I calculated the maximum atomic spin moment and maximum gap near the Fermi level of 11 point defects in crystals that contain bromine with PBE, using VASP 6.6.1, and collected the results in the table below.

```
crystal   crystal structure                                      defect  max. spin moment of an atom (μB)  max. gap near the Fermi level (eV)
Na3GdBr6                 R3  Na vacancy (site 3 of 3), cell of 29 atoms                             6.764                                2.10
MgGeBr6                   –           Fe-doped, sheet, cell of 32 atoms                             1.897                                0.64
Na2BrF               P4/mmm                   O-doped, cell of 32 atoms                             0.679                                4.02
CsK3Br4               Im-3m                                      25% Se                             0.489                                2.65
NaBr              rock salt                  Se-doped, cell of 32 atoms                             0.461                                3.16
K2IBr                P4/mmm                   S-doped, cell of 32 atoms                             0.453                                2.56
KBrO3                   R3m           Br interstitial, cell of 46 atoms                             0.441                                2.86
CaMgAsBr               Pmm2                Mg vacancy, cell of 31 atoms                             0.330                                0.65
CdBr2                     –         Cd vacancy, sheet, cell of 35 atoms                             0.158                                3.21
CuAgBr2                 R3m                  Hg-doped, cell of 28 atoms                             0.124                                0.98
K5Br2Cl3               C2/m                Br vacancy, cell of 29 atoms                             0.010                                3.71
```

The maximum atomic spin moment and the maximum gap near the Fermi level do not follow each other in any clear way here. Of all the crystals here, O-doped Na2BrF has the largest maximum gap near the Fermi level (4.02 eV) and Fe-doped MgGeBr6 the smallest maximum gap near the Fermi level (0.64 eV).